# Electron affinity and mean nearest-neighbour distance of films that contain zinc

For 10 films that contain zinc we calculated the electron affinity and mean nearest-neighbour distance with PBE, using the unnamed plane-wave code. The results are collected in the table below.

```
crystal              crystal structure                     film  electron affinity (eV)  mean nearest-neighbour distance (Å)
ZnS(10-10)                      P6_3mc                   10.0 Å                   3.937                               2.2814
MgZn3Se2S2(11-20)                 P3m1                    8.0 Å                   3.643                               2.3676
Zn4NiO5(10-10)                       –  14 Å, Ni at the surface                   5.373                               1.9482
Ca2Zn3SnSb4(10-11)                   –  14 Å, Sn at the surface                   3.306                               2.8383
ZnGeN2(11-20)                      R3m                    4.8 Å                   5.011                               1.8421
Mg3Zn2O5(010)                     Immm                    8.6 Å                   2.812                               2.1217
Li5Zn7In2P7(110)                     –  14 Å, In at the surface                   3.044                               2.4917
Zn2CdO3(100)                    Cmc2_1                    5.1 Å                   4.880                               1.9451
ZnO(10-10)                           –  14 Å, Zn at the surface                   4.946                               1.9522
Zn2Hg3Te3Se2(11-20)                R3m                    6.7 Å                   4.266                               2.6263
```

Of the crystals listed, Zn4NiO5(10-10) has the largest electron affinity (5.373 eV) and Mg3Zn2O5(010) has the smallest electron affinity (2.812 eV). The table shows an inverse tendency between electron affinity and mean nearest-neighbour distance. A larger electron affinity mostly comes with a smaller mean nearest-neighbour distance. When Zn2Hg3Te3Se2(11-20) and Mg3Zn2O5(010) are compared, the tendency is reversed: Zn2Hg3Te3Se2(11-20) has the larger electron affinity, 4.266 eV against 2.812 eV, yet its mean nearest-neighbour distance is larger, 2.6263 Å against 2.1217 Å.